Crystals of space group I-4m2 that contain oxygen: entropy at 298 K, birefringence, effective electron mass and Poisson's ratio

For 6 crystals of space group I-4m2 that contain oxygen, the entropy at 298 K, birefringence, effective electron mass and Poisson's ratio were calculated with PBEsol, using VASP, and the results are collected in the following table.

| crystal | entropy at 298 K (J/(K·mol of atoms)) | birefringence, extraordinary less ordinary index | electron mass (mₑ) | Poisson's ratio |
|---|---|---|---|---|
| ScTaO4 | 19.0 | -0.086 | 0.48 | 0.3584 |
| LuYP2O8 | 16.1 | 0.107 | 0.49 | 0.3056 |
| Y2AsPO8 | 17.5 | 0.121 | 0.64 | 0.3150 |
| LuYV2O8 | 19.8 | 0.203 | 1.10 | 0.3354 |
| LaLuV2O8 | 21.2 | 0.210 | 1.17 | 0.3485 |
| Lu2VPO8 | 18.6 | 0.169 | 1.74 | 0.3186 |

In general, a larger effective electron mass goes together with a higher birefringence. Not every pair follows this pattern. For Lu2VPO8 the effective electron mass is 1.74 mₑ and for LuYV2O8 it is 1.10 mₑ, so Lu2VPO8 has the larger effective electron mass, yet the birefringence of Lu2VPO8, 0.169, is lower than the 0.203 of LuYV2O8.